## Calculated minimum direct gap, minimum optical phonon frequency and volume per atom of crystals of space group Pnnm

We report here the minimum direct gap, minimum optical phonon frequency and volume per atom of 15 crystals of space group Pnnm, as calculated at the PBEsol level in VASP 6.6.1.

| crystal | minimum direct gap (eV) | min. optical phonon at Γ (cm⁻¹) | volume per atom (Å³) |
|---|---|---|---|
| OsP2 | 1.1 | 155.50 | 14.60 |
| OsAs2 | 0.9 | 129.59 | 16.87 |
| RuAs2 | 0.8 | 128.62 | 16.57 |
| AlH3 | 3.2 | 111.95 | 9.53 |
| OsSe2 | 0.8 | 108.89 | 18.27 |
| RuTe2 | 1.0 | 101.60 | 22.50 |
| Mg2C3 | 2.6 | 99.28 | 12.48 |
| OsSb2 | 0.8 | 92.90 | 21.28 |
| AlS | 1.9 | 72.17 | 22.57 |
| AlGaCu2O4 | 1.5 | 61.86 | 10.44 |
| MgCl2 | 4.8 | 58.06 | 21.27 |
| CdCl2 | 2.7 | 53.20 | 24.34 |
| CaF2 | 6.8 | 47.62 | 15.74 |
| CaI2 | 3.3 | 32.66 | 39.89 |
| ZnCl2 | 3.2 | 14.25 | 20.30 |

OsP2 shows the highest minimum optical phonon frequency (155.50 cm⁻¹) and ZnCl2 the lowest (14.25 cm⁻¹). Broadly speaking, the minimum optical phonon frequency and the minimum direct gap move in opposite directions: where the former is higher, the latter is usually smaller. The comparison of AlH3 with AlGaCu2O4 runs counter to this trend. Although AlH3 has the higher minimum optical phonon frequency of the two (111.95 cm⁻¹ against 61.86 cm⁻¹), its minimum direct gap is larger (3.2 eV against 1.5 eV). Another departure from the tendency concerns OsP2 and OsSe2, with minimum optical phonon frequency values of 155.50 cm⁻¹ and 108.89 cm⁻¹ and minimum direct gap values of 1.1 eV and 0.8 eV, respectively, so that the higher minimum optical phonon frequency is here accompanied by the larger minimum direct gap. The 3 crystals that contain chlorine have a mean minimum optical phonon frequency of 41.84 cm⁻¹, compared with 95.22 cm⁻¹ for the remainder.